Computed values for crystals that contain nickel: maximum zone-centre phonon frequency without LO shift and longitudinal speed of sound

Below, 17 crystals that contain nickel are compared by their maximum zone-centre phonon frequency without LO shift and longitudinal speed of sound, each calculated with SevenNet-0 as implemented in SevenNet.

| crystal | structure | max. phonon at Γ, no LO shift (cm⁻¹) | longitudinal speed of sound (km/s) |
|---|---|---|---|
| Mn2ZnAl4Ni | Pmmm | 380.65 | 5.917 |
| Co2Ni | CdI2 type | 269.51 | 5.443 |
| CoNiRu2Si4 | Cmmm | 301.34 | 5.439 |
| CoNi7Si4Ge4 | Pm | 359.14 | 5.322 |
| HfCo2NiSi4 | Pm | 427.48 | 5.316 |
| Hf3Co4Ni2Si6 | F222 | 485.27 | 5.243 |
| FeNiSiGe | P2_1 | 374.92 | 5.229 |
| Fe4Ni5Pt | P2/m | 277.13 | 4.988 |
| Hf2TaNi2Si3 | Cm | 420.55 | 4.952 |
| FeCoNi2 | Pmm2 | 263.54 | 4.931 |
| HfNiSi | half-Heusler | 262.42 | 4.855 |
| LiNi3Cu3Sn | Amm2 | 369.45 | 4.728 |
| Fe5Ni3 | C222 | 281.05 | 4.670 |
| Mg2Ni2Sn | P4/mbm | 263.24 | 4.522 |
| Ni2PdIrGe4 | Pm | 249.04 | 4.187 |
| InNi2Sb | P-6m2 | 215.25 | 4.185 |
| Ni3Ag2PdSn2 | Pm | 207.51 | 3.893 |

The highest longitudinal speed of sound in the table belongs to Mn2ZnAl4Ni (5.917 km/s), and the lowest to Ni3Ag2PdSn2 (3.893 km/s). The longitudinal speed of sound and the maximum zone-centre phonon frequency without LO shift tend to rise together, with a higher longitudinal speed of sound generally accompanied by a higher maximum zone-centre phonon frequency without LO shift. Still, there are departures from the trend, such as Co2Ni and Hf2TaNi2Si3. Here Co2Ni has the higher longitudinal speed of sound, at 5.443 km/s against 4.952 km/s, while its maximum zone-centre phonon frequency without LO shift is lower, at 269.51 cm⁻¹ against 420.55 cm⁻¹. The longitudinal speed of sound of CoNi7Si4Ge4, 5.322 km/s, is close to that of Hf3Co4Ni2Si6, 5.243 km/s. Their maximum zone-centre phonon frequency without LO shift values, however, are clearly apart (359.14 cm⁻¹ for CoNi7Si4Ge4 and 485.27 cm⁻¹ for Hf3Co4Ni2Si6).